For 10 point defects in crystals that contain tellurium I calculated the density of states near the Fermi level and outward shift of the neighbours with rVV10, using the unnamed code. The results are in the table.

```
crystal	crystal structure	defect	DOS within 0.4 eV of the Fermi level (states/eV per atom)	mean outward shift of neighbours (Å)
VSnTe4	P2/m	V vacancy, cell of 23 atoms	0.718	-0.122
Zr3TiTe7Se	P3m1	Ti-on-Te antisite (site 2 of 7), cell of 36 atoms	0.666	-0.075
ReMo3Te8	Pmm2	Mo vacancy (site 3 of 3), cell of 23 atoms	0.569	-0.073
Sn3Te4	R-3m	Te-on-Sn antisite (site 2 of 2), cell of 28 atoms	0.513	-0.014
TiReMo2Te8	Pmm2	Te vacancy (next to 2 Mo and 1 Re), cell of 23 atoms	0.635	0.036
Pt5Te2Se8	P-3m1	Pt vacancy (site 2 of 3), cell of 44 atoms	0.341	0.054
Zr3PtTe4S4	Pm	S vacancy (site 3 of 4), cell of 23 atoms	0.385	0.057
WMoTe4	P2_1/m	Te vacancy (site 2 of 4), cell of 23 atoms	0.387	0.097
SnPbTeSe2	R3m	Te vacancy, cell of 34 atoms	0.535	0.259
ZrTe2	CdI2 type	Te vacancy, cell of 26 atoms	0.413	0.324
```

Of all the crystals in the table, the Te vacancy in ZrTe2 came out with the largest outward shift of the neighbours, 0.324 Å, while the V vacancy in VSnTe4 came out with the smallest outward shift of the neighbours, -0.122 Å. Crystals with a larger outward shift of the neighbours mostly had a lower density of states near the Fermi level. One exception was the Te vacancy in SnPbTeSe2: its outward shift of the neighbours was larger than that of the Pt vacancy in Pt5Te2Se8 (0.259 Å against 0.054 Å), yet its density of states near the Fermi level was higher (0.535 states/eV per atom against 0.341 states/eV per atom). The Te vacancy in ZrTe2 and the S vacancy in Zr3PtTe4S4 broke the trend as well: the Te vacancy in ZrTe2 had the larger outward shift of the neighbours (0.324 Å against 0.057 Å), yet its density of states near the Fermi level was higher than that of the S vacancy in Zr3PtTe4S4 (0.413 states/eV per atom against 0.385 states/eV per atom).